## Crystals that contain nitrogen: mean nearest-neighbour distance and density

For 9 crystals that contain nitrogen I calculated the mean nearest-neighbour distance and density with vdW-DF-cx, using Quantum ESPRESSO. The results are in the table below. The mean atomic mass column comes from the chemical formula alone.

| crystal | structure | mean nearest-neighbour distance (Å) | density (g/cm³) | mean atomic mass (u) |
|---|---|---|---|---|
| BN | P-6m2 | 1.449 | 2.4 | 12.41 |
| Al4PN3 | Amm2 | 1.972 | 2.9 | 22.62 |
| ZnGeN2 | R3m | 1.877 | 6.0 | 41.51 |
| Zr3TiN4 | Pm-3m | 2.248 | 6.9 | 47.20 |
| TiMo3N4 | Pm-3m | 2.141 | 8.3 | 48.97 |
| ZrCdN2 | R-3m | 2.283 | 7.6 | 57.91 |
| AlWN2 | P3m1 | 1.897 | 8.9 | 59.71 |
| Hf2Nb2PC2N | I4/mmm | 2.253 | 9.9 | 76.47 |
| La3InN | Pm-3m | 2.750 | 6.9 | 109.11 |

Where the mean atomic mass is higher, the mean nearest-neighbour distance is usually larger too. AlWN2 does not fit the trend. Compared with Zr3TiN4, its mean atomic mass is higher (59.71 u against 47.20 u), while its mean nearest-neighbour distance is smaller (1.897 Å against 2.248 Å). The largest mean nearest-neighbour distance in the table belongs to La3InN (2.750 Å), the smallest to BN (1.449 Å).